# Table: minimum optical phonon frequency, volume per atom and maximum zone-centre phonon frequency without LO shift of crystals of space group P-3m1 that contain sulfur

The following 7 crystals of space group P-3m1 that contain sulfur were calculated with r2SCAN+D3(BJ) in GPAW. The table gives their minimum optical phonon frequency, volume per atom and maximum zone-centre phonon frequency without LO shift. Unlike the other columns, the mean atomic mass follows from the formula alone.

```
crystal  min. optical phonon at Γ (cm⁻¹)  mean atomic mass (u)  volume per atom (Å³)  max. phonon at Γ, no LO shift (cm⁻¹)
In2SeS                                19                 85.17                27.910                                281.94
Ga2SeS                                21                 62.62                23.133                                354.44
Al2SeS                                23                 41.25                23.324                                483.05
HfTiS4                                32                 59.10                20.710                                367.11
ZrHf3S8                               59                 73.60                22.402                                338.13
K2BaS2                                87                 55.93                32.075                                209.75
BaNa2S2                              109                 49.49                26.682                                231.99
```

At 32.075 Å³, the volume per atom of K2BaS2 is the largest in the set. The volume per atom of HfTiS4, 20.710 Å³, is the smallest. There is an inverse tendency: where the volume per atom is larger, the maximum zone-centre phonon frequency without LO shift is usually lower.

Al2SeS is an exception to this: its volume per atom is larger than that of ZrHf3S8 (23.324 Å³ against 22.402 Å³), yet its maximum zone-centre phonon frequency without LO shift is higher (483.05 cm⁻¹ against 338.13 cm⁻¹). The group series Al2SeS 23.324 Å³, Ga2SeS 23.133 Å³, In2SeS 27.910 Å³ shows no monotonic trend in the volume per atom. Despite a similar volume per atom of 23.133 Å³ for Ga2SeS and 23.324 Å³ for Al2SeS, the two differ in maximum zone-centre phonon frequency without LO shift: 354.44 cm⁻¹ against 483.05 cm⁻¹.